### Table of calculated minimum direct gaps: crystals of space group P4/mmm

We calculate the minimum direct gaps of 9 crystals of space group P4/mmm with r2SCAN, using VASP 6.6.1, and collect the values in the table below. A relaxation with LDA precedes these calculations and supplies the crystal structures. The mean atomic mass in the table follows from the formula and is not a calculated result.

| crystal | mean atomic mass (u) | minimum direct gap (eV) |
|---|---|---|
| CsCd4As3 | 101 | 0.622 |
| BaCaHf2O6 | 63 | 4.551 |
| Sr2SnPbO6 | 60 | 1.540 |
| Sr2HfSnO6 | 57 | 4.138 |
| Ba2TiSnO6 | 54 | 3.383 |
| Ti2SnPbO6 | 52 | 1.452 |
| BaCaZr2O6 | 46 | 4.141 |
| KLaTi2O6 | 37 | 2.557 |
| BaCaTi2O6 | 37 | 2.622 |

Sorting by minimum direct gap leaves the mean atomic mass without a recognizable pattern.